## Degrees of spin polarisation near the Fermi level across crystals of space group P4/mmm

Calculations with WC in SIESTA supplied the degrees of spin polarisation near the Fermi level shown for the 8 crystals of space group P4/mmm in this table. All structures were first relaxed with PBEsol, and the properties were then calculated on those geometries. No calculation lies behind the mean atomic mass, which is determined by the composition given in the formula.

| crystal | degree of spin polarisation (%) | mean atomic mass (u) |
|---|---|---|
| Sr2MnCoO6 | 0.6 | 39 |
| Co2RhW | 2.4 | 101 |
| MnFe3Co2 | 12.4 | 57 |
| MnNi3Pt2 | 23.7 | 104 |
| Fe3Co2Pt | 54.0 | 80 |
| Fe3Co2Pd | 55.9 | 65 |
| Fe3Co2Ni | 71.6 | 57 |
| CoNi6Pt | 72.0 | 76 |

Of the crystals in the table, CoNi6Pt has the highest degree of spin polarisation near the Fermi level, at 72.0 %, and Sr2MnCoO6 has the lowest, at 0.6 %. Within this table there is no discernible connection between the mean atomic mass and the degree of spin polarisation near the Fermi level. Averaged over the 3 crystals that contain manganese, the degree of spin polarisation near the Fermi level is 12.2 %, against 51.2 % for the rest.